## Results for crystals that contain oxygen: formation energy and band gap

We computed formation energy and band gap with PW91 in SIESTA for 14 crystals that contain oxygen, and the table gives the results. The mean atomic mass column is not a result of the calculations but follows from the formula.

| crystal | structure | mean atomic mass (u) | formation energy (eV/atom) | band gap (eV) |
|---|---|---|---|---|
| Mg2ZnO3 | Immm | 27 | -2.3920 | 2.71 |
| Si3SnO8 | C2 | 28 | -2.3559 | 3.09 |
| Sc2AlInO6 | R3 | 33 | -3.0467 | 3.26 |
| GeO2 | P3_121 | 35 | -1.4532 | 2.85 |
| YScO3 | R3c | 36 | -3.6670 | 4.54 |
| ScInO3 | R32 | 42 | -2.6806 | 2.61 |
| MnInO3 | P6_3/mmc | 44 | -1.7144 | 0.00 |
| InFeO3 | P6_3/mmc | 44 | -1.4486 | 0.00 |
| HfSiO4 | I4_1/amd | 45 | -3.2686 | 5.18 |
| YSbO4 | P2/c | 46 | -2.4109 | 1.74 |
| WMoO6 | P2_1 | 47 | -2.0866 | 1.11 |
| YTi2AuO6 | Pmn2_1 | 48 | -2.6913 | 1.31 |
| ZrHfO4 | Pmmn | 56 | -3.5322 | 4.12 |
| SrZr2PbO6 | P4/mmm | 57 | -3.0029 | 2.98 |

As a rule, crystals with a higher formation energy here have a smaller band gap, though not every pair follows it. The tendency does not hold for Si3SnO8 compared with YTi2AuO6. Although the formation energy of Si3SnO8 is higher, at -2.3559 eV/atom against -2.6913 eV/atom, its band gap of 3.09 eV is larger than the 1.31 eV of YTi2AuO6. The same thing happens with GeO2 and YSbO4. Here GeO2 has the higher formation energy, -1.4532 eV/atom against -2.4109 eV/atom, yet its band gap is larger: 2.85 eV for GeO2 and 1.74 eV for YSbO4. Compare GeO2 and InFeO3: almost equal in formation energy (-1.4532 eV/atom against -1.4486 eV/atom), but well apart in band gap (2.85 eV against 0.00 eV). Looking at the formation energy, InFeO3 sits at the top with -1.4486 eV/atom, while YScO3 is at the bottom with -3.6670 eV/atom.